This section collects volume per atom and longitudinal speed of sound for 8 crystals of space group Pmmm. All values are my own MACE-MPA-0 results from MACE.

```
crystal      volume per atom (Å³)  longitudinal speed of sound (km/s)
AlFe2Cu                    12.175                                5.64
Hf2SiGeO8                  10.904                                6.82
Ge2Pb2Te3Se                30.354                                3.33
Co3Cu                      11.218                                5.81
FeNi2Re                    12.144                                5.44
MnFeNiCu                   12.044                                5.61
Ti3TaO8                    11.098                                7.44
MnFe2Ni2Pt3                13.499                                4.76
```

At the top end of longitudinal speed of sound is Ti3TaO8 with 7.44 km/s. At the bottom end is Ge2Pb2Te3Se with 3.33 km/s. Where the volume per atom is larger, the longitudinal speed of sound tends to be lower. AlFe2Cu goes against this. Its volume per atom is larger than that of FeNi2Re (12.175 Å³ against 12.144 Å³), yet its longitudinal speed of sound is higher (5.64 km/s against 5.44 km/s).